These 6 crystals that contain arsenic are listed with their refractive index and shear modulus, which we calculated with PBE in VASP.

```
crystal            long-wavelength refractive index  shear modulus (GPa)
Li2BiAsO6 (R3)                                  2.1                   26
HfTl2As2S6 (P-3)                                2.8                   14
YAsO4 (I4_1/amd)                                1.9                   54
CaMg2As2 (P-3m1)                                3.0                   36
BaCa2AsP (P4mm)                                 2.5                    9
Al5GaAs3P3 (Pmm2)                               3.0                   44
```

The highest shear modulus belongs to YAsO4, at 54 GPa, and the lowest shear modulus to BaCa2AsP, at 9 GPa. Plot refractive index against shear modulus for this set and you get a scatter without an obvious trend.

Whether all of these crystals can be made is not something these calculations show. Some exist only on paper so far.